## Mean nearest-neighbour distance and density of crystals that contain cobalt

Calculations with MACE-MPA-0 in MACE gave the mean nearest-neighbour distance and density of 9 crystals that contain cobalt. The table below shows the results.

```
crystal,mean nearest-neighbour distance (Å),density (g/cm³)
Li2TiCoO4 (Cm),2.00,4.16
La4CoPdO8 (C2/m),2.15,6.60
Co4Cu7Si (P-43m),2.37,6.93
NbCo2 (cubic Laves),2.52,9.14
Co3Ag3Sb2 (P4mm),2.66,9.34
Co2Pd (I4/mmm),2.50,9.86
CoNi2Pd4Pt (R3m),2.60,11.83
TiCo8W3 (P-4m2),2.46,12.24
CoIrRuW (Pmmm),2.66,16.32
```

The mean nearest-neighbour distance and the density tend to rise together. A larger mean nearest-neighbour distance usually goes with a higher density. Compare Co3Ag3Sb2 and TiCo8W3. The mean nearest-neighbour distance is 2.66 Å for Co3Ag3Sb2 and 2.46 Å for TiCo8W3. The density is 9.34 g/cm³ for Co3Ag3Sb2 and 12.24 g/cm³ for TiCo8W3. So Co3Ag3Sb2 has the larger mean nearest-neighbour distance but the lower density.